Computed values for crystals of space group Pm-3m: shear modulus, elastic constant C12 and elastic constant C44

The table lists the shear modulus, elastic constant C12 and elastic constant C44 of 9 crystals of space group Pm-3m, calculated with PBEsol in GPAW. Of the listed quantities, the mean atomic mass is the one that does not depend on the calculations, since the formula determines it.

```
crystal   shear modulus (GPa)  C12 (GPa)  C44 (GPa)  mean atomic mass (u)
Ge4Te3Se                   46       -0.7         29                    94
K3AuO                      13        8.4         10                    66
Ca3AsCl3                   27       12.7         20                    43
Ca3PN                      57       21.6         49                    33
Ca3AsN                     55       22.6         50                    42
Ca3BiN                     51       25.9         51                    69
Ca3SbN                     53       26.1         52                    51
Ca3PbO                     48       29.6         53                    69
Ti3VC4                    200      130.3        183                    30
```

Crystals with a higher elastic constant C12 tend to have a higher elastic constant C44 as well, though not without exception. Not every pair follows the tendency. K3AuO has the higher elastic constant C12 (8.4 GPa, compared with -0.7 GPa for Ge4Te3Se), yet its elastic constant C44 is lower (10 GPa, compared with 29 GPa).